**Crystals of four elements and their minimum optical phonon frequency and longitudinal speed of sound**

This section reports the minimum optical phonon frequency and longitudinal speed of sound of 20 crystals of four elements. The values were computed at the MACE-MPA-0 level using MACE 0.3.16. The mean atomic mass is determined by the formula and does not depend on the calculations.

```
crystal              mean atomic mass (u)  min. optical phonon at Γ (cm⁻¹)  longitudinal speed of sound (km/s)
TiNbMoSi6 (P2)                         45                           171.12                               8.808
NbCo2MoSi2 (Pmn2_1)                    60                           127.45                               7.168
Li2TaSbO6 (P4/m)                       41                          −203.04                               6.848
Ba2CaNb3O9 (Cmmm)                      49                          −122.67                               6.440
AlGa2PN2 (P3m1)                        38                            57.75                               6.369
Co2PtRuSi8 (P2/m)                      53                            46.95                               5.816
Ba3Ru2SnO9 (P-3m1)                     58                            91.27                               5.659
ZrSi3Ge2C2 (Cm)                        43                            72.03                               5.625
Co2PtRu2Si10 (R3m)                     53                            38.20                               5.557
Ga7InAs3P5 (Cm)                        61                            55.72                               5.317
Fe2Ni5Pd4Pt (Pm)                       85                            72.29                               5.148
HfVSiC (R3m)                           67                           129.64                               5.104
Ta3Nb3C2S4 (P-3m1)                     81                            15.95                               4.984
Ti3Ta2WSi2 (Pm)                        93                            56.61                               4.737
Mn2NiPdSb2 (R3m)                       86                            68.96                               4.359
NiPd2PtGe2 (P-4m2)                    102                            72.55                               4.304
Cd3TeSeS (Imm2)                        96                            35.04                               3.380
Cu6Ag6Sn3Sb (Pmm2)                     94                            29.61                               3.349
BaInAuAs2 (P3m1)                      120                            44.69                               3.083
GaTlTeSe (C2)                         120                            15.92                               1.988
```

The longitudinal speed of sound ranges from 1.988 km/s for GaTlTeSe to 8.808 km/s for TiNbMoSi6. The table shows a tendency for the longitudinal speed of sound to decrease as the mean atomic mass increases.

The tendency does not hold for NbCo2MoSi2 and ZrSi3Ge2C2: NbCo2MoSi2 has the higher mean atomic mass, 60 u against 43 u, but a higher longitudinal speed of sound, 7.168 km/s against 5.625 km/s. TiNbMoSi6 and AlGa2PN2 form a second exception. TiNbMoSi6 has the higher mean atomic mass of the two, at 45 u against 38 u. Its longitudinal speed of sound, however, is higher than that of AlGa2PN2, at 8.808 km/s against 6.369 km/s. Among the 4 entries that contain niobium, the mean longitudinal speed of sound is 6.850 km/s. Among the other entries, it is 4.790 km/s.

In this table, an imaginary frequency is written as a negative one. Any negative entry therefore signals an instability of the structure in this form.